Listed below are the density and maximum zone-centre phonon frequency without LO shift of 13 crystals that contain sulfur, as calculated with PET-OMat-S using UPET. The column for the mean atomic mass contains no calculated results, since this quantity is determined by the formula.

| crystal | structure | density (g/cm³) | max. phonon at Γ, no LO shift (cm⁻¹) | mean atomic mass (u) |
|---|---|---|---|---|
| Pb3SeS2 | P31m | 6.1 | 200.06 | 127 |
| Zn4Hg2Te4SeS | C2 | 6.1 | 239.15 | 107 |
| CdCu2S2 | I4/mmm | 5.9 | 256.41 | 61 |
| Cd6Te3Se2S | P3m1 | 5.3 | 257.32 | 104 |
| CdCu2SnSe3S | Cm | 5.3 | 288.48 | 78 |
| MnCdS2 | R3m | 4.0 | 295.00 | 58 |
| Zn5PbS6 | P3m1 | 4.5 | 328.42 | 61 |
| TiSnS4 | Imma | 3.7 | 336.32 | 49 |
| HfTiS4 | I-4m2 | 4.4 | 341.92 | 59 |
| Zr2Pb3S7 | I4/mmm | 5.6 | 364.46 | 86 |
| MgS | NiAs type | 2.6 | 400.15 | 28 |
| ZnCoSn2S4 | P4/mmm | 4.1 | 448.79 | 61 |
| MoSO6 | P4/mbm | 4.2 | 967.45 | 28 |

The maximum zone-centre phonon frequencies without LO shift and densities in the table are broadly anticorrelated: crystals with a higher maximum zone-centre phonon frequency without LO shift mostly show a lower density. This trend is not followed by Zr2Pb3S7 and MnCdS2. For Zr2Pb3S7, the maximum zone-centre phonon frequency without LO shift is 364.46 cm⁻¹ and the density is 5.6 g/cm³, while for MnCdS2 they are 295.00 cm⁻¹ and 4.0 g/cm³. Thus the maximum zone-centre phonon frequency without LO shift of Zr2Pb3S7 is higher, but its density is higher.